Below are 6 crystals that contain zirconium with their minimum optical phonon frequency, density and maximum zone-centre phonon frequency without LO shift, as calculated using the unnamed plane-wave code with PBEsol. No calculation is behind the mean atomic mass. It is fixed by the formula.

| crystal | min. optical phonon at Γ (cm⁻¹) | density (g/cm³) | max. phonon at Γ, no LO shift (cm⁻¹) | mean atomic mass (u) |
|---|---|---|---|---|
| ZrNbC2 (R-3m) | 174.70 | 7.328 | 681.44 | 52.04 |
| ZrNi2Sn (P6_3/mmc) | 95.23 | 8.734 | 238.86 | 81.83 |
| Zr2TiIn (P4/mmm) | 89.18 | 6.940 | 253.33 | 86.28 |
| ZrTaGe2 (P4/mmm) | 70.18 | 9.346 | 289.63 | 104.36 |
| ZrTa3Al2C2 (P3m1) | 65.08 | 10.041 | 668.69 | 89.01 |
| BaZrS3 (cubic perovskite) | -49.94 | 4.374 | 340.17 | 64.95 |

The highest density in the table belongs to ZrTa3Al2C2 (10.041 g/cm³), the lowest to BaZrS3 (4.374 g/cm³). Where density is higher, mean atomic mass is usually higher too. Compare ZrNbC2 with Zr2TiIn. The density of ZrNbC2 is higher (7.328 g/cm³ against 6.940 g/cm³), yet its mean atomic mass (52.04 u) is lower than that of Zr2TiIn (86.28 u). Why is Zr2TiIn less dense than ZrNbC2 when its atoms are heavier? Each atom takes up more room, 20.6 Å³ against 11.8 Å³, and that accounts for it.

Negative entries in the phonon frequency table denote imaginary frequencies. Any such entry means the structure is not stable in this form.